**Point defects in crystals that contain boron: defect formation energy and maximum shift of a host atom**

The defect formation energy and maximum shift of a host atom of 9 point defects in crystals that contain boron are shown below. They were computed with UPET at the PET-OMat-S level.

| crystal | crystal structure | defect | defect formation energy (eV) | max. shift of a host atom (Å) |
|---|---|---|---|---|
| ThRu3B2 | P6/mmm | Ru-on-B antisite, cell of 36 atoms | 3.6 | 0.489 |
| B2SeC | R3m | Se vacancy, cell of 27 atoms | 0.6 | 0.406 |
| Ga3BAs4 | P3m1 | As vacancy (site 3 of 4), cell of 31 atoms | 2.7 | 0.365 |
| GaBO3 | R-3c | Li interstitial, cell of 41 atoms | 0.2 | 0.342 |
| AlInBN3 | Cm | In-on-Al antisite (site 1 of 2), cell of 36 atoms | 3.8 | 0.305 |
| BN | wurtzite | B vacancy, cell of 35 atoms | 8.0 | 0.160 |
| AlBAsN | Cm | H interstitial, −1.5% biaxial strain in the (10-10) plane, cell of 37 atoms | 0.8 | 0.153 |
| MoB2 | P6_3/mmc | B vacancy (site 3 of 3), cell of 47 atoms | 0.9 | 0.078 |
| W2B | I4/mcm | H interstitial, −2% biaxial strain in the (001) plane, cell of 25 atoms | 0.8 | 0.047 |

These crystals show no clear trend in the maximum shift of a host atom with the defect formation energy. The mean defect formation energy is 4.2 eV for the 3 crystals that contain nitrogen. It is 1.5 eV for the rest. Of the crystals in the table, the B vacancy in BN has the highest defect formation energy, at 8.0 eV. The Li interstitial in GaBO3 has the lowest, at 0.2 eV.

The defects are neutral. Their energies are for atoms exchanged with the pure elements.